The maximum atomic spin moments of 10 crystals that contain oxygen were calculated with PBE in GPAW, and the results are collected in the following table. The crystal structures used here had been relaxed beforehand with another method, r2SCAN. Only the mean atomic mass does not stem from the calculations, since the formula already determines it.

```
crystal           mean atomic mass (u)  max. spin moment of an atom (μB)
MnZnC2O6 (R-3)                      24                              4.41
MnAl2O4 (spinel)                    25                              4.25
TaFeO4 (Cmcm)                       50                              3.92
TaVFe2O8 (Amm2)                     39                              3.89
VFeO4 (Cmcm)                        28                              3.87
CoH4Cl2O2 (C2/m)                    18                              2.51
HfNiO3 (R3c)                        57                              1.48
TiNiO3 (R3c)                        31                              1.46
SrTi2B2O7 (R32)                     26                              0.79
CuH4Cl2O2 (C2/m)                    19                              0.62
```

Sorting the crystals by maximum atomic spin moment leaves the mean atomic mass scattered, so within this table the two are not clearly related. Among the crystals, 3 contain iron. Their mean maximum atomic spin moment is 3.89 μB, against 2.22 μB for the others.

We should add that calculations like these do not establish that all of the crystals can be made. Some of them exist only on paper.